## Calculated transverse speed of sound, band gap and shear modulus of crystals that contain phosphorus

We begin with a table of 7 crystals that contain phosphorus and their transverse speed of sound, band gap and shear modulus. The values come from calculations with rev-vdW-DF2, carried out in VASP.

| crystal | transverse speed of sound (km/s) | band gap (eV) | shear modulus (GPa) |
|---|---|---|---|
| BP (zinc blende) | 7.4 | 1.28 | 162.5 |
| BP (wurtzite) | 7.4 | 1.03 | 162.8 |
| As3P (R-3m) | 2.6 | 0.00 | 33.9 |
| B3PN2 (Cm) | 6.3 | 0.81 | 103.7 |
| Ag2PbPI (P3m1) | 1.5 | 0.60 | 15.6 |
| AlGaSbP (Pmm2) | 3.0 | 0.20 | 36.4 |
| P2O3 (Fd-3m) | 1.5 | 4.10 | 5.2 |

There is a tendency in the table for the shear modulus to be higher where the transverse speed of sound is higher. On average, the shear modulus is 143.0 GPa for the 3 crystals that contain boron and 22.8 GPa for the rest. Of all the crystals listed, BP (wurtzite) has the highest shear modulus, at 162.8 GPa. The lowest shear modulus belongs to P2O3, at 5.2 GPa.